Change in volume per atom, substitution energy and distance to the site's neighbours of point defects in crystals that contain silicon

The change in volume per atom, substitution energy and distance to the site's neighbours shown here were calculated for 13 point defects in crystals that contain silicon with VASP at the PBE level.

| crystal | crystal structure | defect | change in volume (%) | substitution energy (eV) | mean distance to neighbours (Å) |
|---|---|---|---|---|---|
| SiGe3 | P3m1 | B-doped, cell of 32 atoms | -2.67 | 0.963 | 2.1847 |
| CdSiH6 | R-3 | Al-doped, cell of 32 atoms | -0.07 | 0.462 | 1.7470 |
| Si3Ge4Sn | Amm2 | Sb-doped, −2% biaxial strain in the (001) plane, cell of 32 atoms | 0.42 | 0.449 | 2.6309 |
| Co4NiSi10 | R-3m | Ge-doped, cell of 45 atoms | 0.54 | 0.621 | 2.3691 |
| TiSiC2 | P3m1 | Nb-doped, cell of 36 atoms | 0.57 | 0.929 | 2.0547 |
| Mg2SiSnN4 | I-4 | O-doped, cell of 32 atoms | 0.89 | -1.739 | 1.7170 |
| PdPtSi2 | Pmn2_1 | Au-doped, cell of 32 atoms | 0.98 | 1.601 | 2.7444 |
| HfSiC2 | P3m1 | Al-doped, cell of 32 atoms | 1.15 | 0.945 | 2.0855 |
| Si2N2O | Cmc2_1 | Al-doped, cell of 30 atoms | 2.08 | 1.605 | 1.8244 |
| ScNbSi2O8 | I-4m2 | Ga-doped, cell of 36 atoms | 2.15 | 5.355 | 1.8149 |
| Si3N4 | Fd-3m | Ga-doped, cell of 28 atoms | 2.33 | 3.147 | 1.9120 |
| SiGe | P3m1 | Bi-doped, cell of 32 atoms | 2.74 | 1.498 | 2.6688 |
| ZrHf2TiSi4 | Pm | Bi-doped, cell of 32 atoms | 2.88 | 3.422 | 2.8448 |

The substitution energy ranges from -1.739 eV for O-doped Mg2SiSnN4 to 5.355 eV for Ga-doped ScNbSi2O8. Crystals with larger changes in volume per atom mostly have higher substitution energies as well. Compare O-doped Mg2SiSnN4 and B-doped SiGe3. With 0.89 %, the change in volume per atom of O-doped Mg2SiSnN4 is larger than the -2.67 % of B-doped SiGe3, yet its substitution energy, -1.739 eV, is lower than 0.963 eV.

All defects are treated as neutral. Their energies refer to exchange of atoms with the pure elements.